# Point defects in crystals that contain silicon and their calculated maximum gap near the Fermi level and change in volume per atom

Below, maximum gap near the Fermi level and change in volume per atom for 17 point defects in crystals that contain silicon. All of it was calculated in the unnamed code at the r2SCAN level.

| crystal | crystal structure | defect | max. gap near the Fermi level (eV) | change in volume (%) |
|---|---|---|---|---|
| SiGeO4 | Cmmm | Al-doped, −1.5% biaxial strain in the (001) plane, cell of 48 atoms | 4.27 | 0.5 |
| In2Si2O7 | C2/m | Zn-doped, cell of 33 atoms | 3.57 | −1.1 |
| SrSiO3 | cubic perovskite | Bi-doped, cell of 40 atoms | 3.50 | 18.7 |
| SiO2 | rutile | 12.5% Se | 3.35 | 6.0 |
| Bi2SiO5 | Cmc2_1 | Ga-doped, cell of 32 atoms | 2.96 | 2.1 |
| SiC | P6_3mc | 2.78% N | 2.49 | −0.3 |
| MgZnSi2O6 | R3 | V-doped, cell of 40 atoms | 1.82 | 1.7 |
| ZnSiP2 | I-42d | In-doped, cell of 32 atoms | 1.54 | 2.2 |
| ZrSiC2 | R3m | Ga-doped, cell of 28 atoms | 1.42 | 1.2 |
| CdSiAs2 | I-42d | 10% Ga | 0.89 | −0.1 |
| CdSiP2 | I-42d | Mo-doped, cell of 40 atoms | 0.79 | −0.9 |
| Si | diamond | Pb-doped, cell of 54 atoms | 0.68 | 1.4 |
| SiSn6O8 | F-43m | Ga-doped, cell of 30 atoms | 0.64 | −2.0 |
| Si7Ge3 | Imm2 | 16.7% As | 0.57 | −0.4 |
| Sr3SiO | Pnma | As-doped, cell of 40 atoms | 0.53 | −0.5 |
| Si3Ge | R3m | 8.33% Ga, +1% biaxial strain in the (0001) plane | 0.41 | 0.4 |
| Si3C5 | P-43m | Al-doped, cell of 64 atoms | 0.21 | 2.5 |

In this table, change in volume per atom and maximum gap near the Fermi level show no clear relation. Looking at change in volume per atom, the range runs from −2.0 % for Ga-doped SiSn6O8 up to 18.7 % for Bi-doped SrSiO3.